## Computed density and formation energy for a set of crystals that contain oxygen

This table lists 12 crystals that contain oxygen together with their density and formation energy, each computed with TPSS as implemented in VASP.

| crystal | structure | density (g/cm³) | formation energy (eV/atom) |
|---|---|---|---|
| Ti6O | P-31m | 4.79 | −0.84 |
| Sr3GaO | Pm-3m | 4.25 | −1.26 |
| GeO2 | Fd-3m | 2.76 | −1.59 |
| MgZn3O4 | I-42m | 4.89 | −1.75 |
| CaCrO4 | I4_1/amd | 3.06 | −2.31 |
| Mg2HfTiO6 | Fm-3m | 5.02 | −2.61 |
| Ba2TaInO6 | P4/mmm | 7.58 | −2.69 |
| Mg4Ta2O9 | P-3c1 | 6.10 | −2.89 |
| Sr3Zr2SnO9 | P4/mmm | 5.51 | −2.98 |
| Ba2TaAlO6 | P4/mmm | 7.41 | −3.05 |
| ZrHfTi6O16 | Pmmm | 5.04 | −3.14 |
| Y4Hf2TiSnO14 | C2/m | 6.54 | −3.34 |

On the whole, the data show an inverse tendency, with a lower formation energy mostly found alongside a higher density. One exception is Ba2TaInO6 relative to ZrHfTi6O16. The density is 7.58 g/cm³ for Ba2TaInO6 and 5.04 g/cm³ for ZrHfTi6O16, but the formation energy of Ba2TaInO6, −2.69 eV/atom, is higher than the −3.14 eV/atom of ZrHfTi6O16. Another deviation concerns Ti6O and GeO2. Although the density of Ti6O is higher (4.79 g/cm³ versus 2.76 g/cm³), its formation energy is higher (−0.84 eV/atom versus −1.59 eV/atom). The density is highest for Ba2TaInO6, at 7.58 g/cm³, and lowest for GeO2, at 2.76 g/cm³.